This table contains net spin moment per atom, density of states near the Fermi level and degree of spin polarisation near the Fermi level of 8 crystals that contain ruthenium, computed at the r2SCAN level with VASP. The calculations were performed on structures relaxed in advance with PBE.

```
crystal	structure	net moment per atom (μB)	DOS within 0.2 eV of the Fermi level (states/eV per atom)	degree of spin polarisation (%)
SrRuO3	I4/mcm	0.41	0.27	79.8
Sr2HfRuO6	I4/m	0.20	0.28	100.0
AgRuSO	R3m	0.25	0.43	89.8
AlRuBi2O6	I4/m	0.10	0.46	95.2
MnNi3Pt3Ru	P4mm	1.20	0.63	43.0
Ti3CoRuMo	P4mm	0.08	0.66	5.5
CoNiRu2	P3m1	0.64	0.99	23.4
Ru4SiPb	P-6m2	0.47	1.07	41.8
```

The degree of spin polarisation near the Fermi level is highest for Sr2HfRuO6 and lowest for Ti3CoRuMo, with values of 100.0 % and 5.5 % respectively. Where the density of states near the Fermi level is higher, the degree of spin polarisation near the Fermi level is usually lower. Not all crystals follow this pattern. For AlRuBi2O6, the density of states near the Fermi level is 0.46 states/eV per atom and thus higher than the 0.27 states/eV per atom of SrRuO3, while the degree of spin polarisation near the Fermi level of AlRuBi2O6 (95.2 %) is higher than that of SrRuO3 (79.8 %). A second departure is seen between Ru4SiPb and Ti3CoRuMo. The density of states near the Fermi level is higher for Ru4SiPb (1.07 states/eV per atom) than for Ti3CoRuMo (0.66 states/eV per atom), whereas the degree of spin polarisation near the Fermi level is higher for Ru4SiPb (41.8 %) than for Ti3CoRuMo (5.5 %). Averaged over the 4 crystals that contain oxygen, the degree of spin polarisation near the Fermi level is 91.2 %. The remaining crystals average 28.4 %.